## Electronic permittivity and birefringence for a set of crystals of space group P3m1

The table lists 7 crystals of space group P3m1 with their electronic permittivity and birefringence. All values were calculated with PBE in VASP.

| crystal | electronic relative permittivity | birefringence, extraordinary less ordinary index |
|---|---|---|
| LaAlO3 | 4.483 | -0.1115 |
| LuScO3 | 4.697 | -0.0719 |
| LaScO3 | 4.952 | -0.0530 |
| AlGaB2N4 | 5.189 | 0.0328 |
| ScAlN2 | 5.878 | -0.0083 |
| Si7SnC8 | 7.488 | 0.0905 |
| ScBN2 | 7.616 | -0.1685 |

No clear pattern connects the birefringence with the electronic permittivity in this table. Of all crystals here, ScBN2 has the highest electronic permittivity. Its value is 7.616. The lowest electronic permittivity belongs to LaAlO3, with 4.483.